### Films with (001) faces: surface energy and mean nearest-neighbour distance

The surface energy and mean nearest-neighbour distance given here for 6 films with (001) faces are calculated values (PET-OMat-S, UPET 0.3.1).

```
crystal     crystal structure    film  surface energy (J/m²)  mean nearest-neighbour distance (Å)
Pt4Ru(001)               Immm  20.7 Å                  1.843                                 2.72
IrO2(001)              rutile   9.5 Å                  2.219                                 1.94
RuSi(001)               P2_13   9.5 Å                  2.099                                 2.42
Fe2Ni(001)               Cmcm   3.4 Å                  2.313                                 2.35
La(001)                   fcc  12.8 Å                  0.594                                 3.65
Pd(001)                   fcc  17.7 Å                  1.476                                 2.78
```

- In general, the surface energy is lower where the mean nearest-neighbour distance is larger.
- Fe2Ni(001) and IrO2(001) do not follow this trend. Fe2Ni(001) has the larger mean nearest-neighbour distance (2.35 Å against 1.94 Å), but its surface energy is higher (2.313 J/m² against 2.219 J/m²).
- Fe2Ni(001) has the highest surface energy of all entries, 2.313 J/m², while La(001) has the lowest surface energy, 0.594 J/m².